Sheets that contain lead compared by energy above the bulk, band gap and mean nearest-neighbour distance

The table below gathers 8 sheets that contain lead and gives their energy above the bulk, band gap and mean nearest-neighbour distance, all calculated with rVV10 in the unnamed code.

```
crystal               form  energy above the bulk (J/m²)  band gap (eV)  mean nearest-neighbour distance (Å)
SnPbTeSe2         3 layers                          0.55           0.00                                2.930
PbBr2             3 layers                          0.24           2.41                                3.083
PbSnS2            3 layers                          0.61           0.35                                2.674
PbO               3 layers                          0.46           1.56                                2.362
ZnPbO2            4 layers                          0.66           0.00                                2.127
CdPbTe2       single layer                          0.82           0.00                                2.931
Si6GeSn2PbC6  single layer                          0.43           0.00                                2.026
SiPbTeC       single layer                          0.26           0.53                                2.163
```

Averaged over the 3 crystals that contain tin, the band gap comes to 0.12 eV. The remaining crystals average 0.90 eV. The energy above the bulk and the band gap tend to pull in opposite directions: where the energy above the bulk is higher, the band gap is usually smaller. The trend does not always hold. PbSnS2 has a higher energy above the bulk than Si6GeSn2PbC6 (0.61 J/m² against 0.43 J/m²), yet its band gap is larger: 0.35 eV compared with 0.00 eV.